Calculated transverse speed of sound and maximum zone-centre phonon frequency without LO shift for crystals of space group P3m1

The data cover 9 crystals of space group P3m1. For each one the table gives the transverse speed of sound and maximum zone-centre phonon frequency without LO shift. We calculated them with PBEsol, using GPAW.

```
crystal    transverse speed of sound (km/s)  max. phonon at Γ, no LO shift (cm⁻¹)
TaNbMo                                 2.30                                212.67
Zn4Te2SeS                              2.20                                310.19
CsTiTlCl6                              1.21                                330.57
MgZnHgS3                               2.03                                361.41
LiInS2                                 2.03                                427.90
LiGaS2                                 2.42                                472.02
LiAlS2                                 2.90                                563.00
Si2Ge2SnC                              3.47                                718.36
HfMo2SiC4                              2.66                                752.43
```

As a rule of thumb, a higher transverse speed of sound comes with a higher maximum zone-centre phonon frequency without LO shift in this table. Some crystals do not follow it. TaNbMo is an exception. Its transverse speed of sound is higher than that of MgZnHgS3 (2.30 km/s against 2.03 km/s). Yet its maximum zone-centre phonon frequency without LO shift is lower: 212.67 cm⁻¹ against 361.41 cm⁻¹. Si2Ge2SnC has the highest transverse speed of sound in the table, 3.47 km/s. CsTiTlCl6 has the lowest transverse speed of sound, 1.21 km/s. The transverse speed of sound decreases step by step down the group: LiAlS2 2.90 km/s, LiGaS2 2.42 km/s, LiInS2 2.03 km/s.